The following values of lattice parameter a and formation energy for 9 crystals of space group P4/mbm are calculated, not measured. The calculations used r2SCAN+rVV10 as implemented in VASP 6.6.1.

| crystal | a (Å) | formation energy (eV/atom) |
|---|---|---|
| SrHfO3 | 5.723 | −3.798 |
| Mo3B2 | 6.008 | −0.407 |
| Mo3C2 | 6.100 | 0.226 |
| TiTa2Si2 | 6.620 | −0.737 |
| TiNb2Si2 | 6.669 | −0.829 |
| Al2Mo3 | 6.727 | 0.001 |
| Zr2TiSi2 | 6.854 | −0.912 |
| Lu2Pd2Sn | 7.568 | −0.968 |
| Lu2Pd2Pb | 7.700 | −0.872 |

In this table there is no clear relation between the lattice parameter a and the formation energy. Averaged over the 3 crystals that contain molybdenum, the lattice parameter a is 6.278 Å, compared with 6.856 Å for the others.